# Change in volume per atom and distance to the site's neighbours across point defects in crystals that contain phosphorus

We calculate the change in volume per atom and distance to the site's neighbours of 10 point defects in crystals that contain phosphorus with PBEsol, using the unnamed code, and collect the results below.

| crystal | crystal structure | defect | change in volume (%) | mean distance to neighbours (Å) |
|---|---|---|---|---|
| AlGa4P2N3 | R3m | 11.1% Si | 4.54 | 2.301 |
| TaNb3PN3 | Pm | O-doped, cell of 32 atoms | 0.20 | 2.341 |
| Cr2WP3 | P-6m2 | Nb-doped, cell of 24 atoms | 2.53 | 2.420 |
| MgSiP2 | I-42d | Ag-doped, cell of 40 atoms | -0.67 | 2.479 |
| In5Bi2P3 | I-4m2 | 20% Si | -4.95 | 2.532 |
| Nb3AsP2 | C2 | Ge-doped, cell of 36 atoms | 0.59 | 2.590 |
| Hf3P2 | Pnma | W-doped, cell of 40 atoms | -0.96 | 2.615 |
| Ga3SbAsP | P3m1 | 25% Te | 1.23 | 2.689 |
| In3AsP2 | P3m1 | Se-doped, cell of 24 atoms | 2.29 | 2.739 |
| Cd2Sn2Sb3P | C2 | 25% Bi | 0.00 | 2.998 |

The distance to the site's neighbours ranges from 2.301 Å for AlGa4P2N3 with 11.1% Si up to 2.998 Å for Cd2Sn2Sb3P with 25% Bi. In this set the change in volume per atom does not follow the distance to the site's neighbours in any clear way.